# Minimum optical phonon frequency, maximum zone-centre phonon frequency without LO shift and mean nearest-neighbour distance across crystals of three elements

The table lists minimum optical phonon frequency, maximum zone-centre phonon frequency without LO shift and mean nearest-neighbour distance for 7 crystals of three elements. We compute every value with rev-vdW-DF2, running VASP 6.6.1.

```
crystal	structure	min. optical phonon at Γ (cm⁻¹)	max. phonon at Γ, no LO shift (cm⁻¹)	mean nearest-neighbour distance (Å)
BiSeCl	P6_3mc	20.2	208.1	2.8848
Sc2Pb2Se5	P-3m1	34.2	253.3	2.8262
Sr2MgS3	P-3m1	91.5	311.3	2.8383
LiSbO2	P4mm	246.7	525.0	1.9965
MgCuO2	P4mm	-218.9	703.2	1.9624
ScB2N3	P6_3/mcm	-187.9	1186.8	1.5540
CoH2O2	P-3m1	305.2	3601.6	1.2017
```

If we scan the mean nearest-neighbour distance column, BiSeCl comes out on top and CoH2O2 ends up at the bottom. Maximum zone-centre phonon frequency without LO shift and mean nearest-neighbour distance tend to pull in opposite directions here: a higher maximum zone-centre phonon frequency without LO shift usually comes with a smaller mean nearest-neighbour distance. Sr2MgS3 breaks this: its maximum zone-centre phonon frequency without LO shift is 311.3 cm⁻¹ against 253.3 cm⁻¹ for Sc2Pb2Se5, so it has the higher maximum zone-centre phonon frequency without LO shift, yet its mean nearest-neighbour distance of 2.8383 Å is larger than the 2.8262 Å of Sc2Pb2Se5. Check the signs in the phonon table. A negative entry means the frequency is imaginary, and with an imaginary frequency the structure cannot stay stable in this form.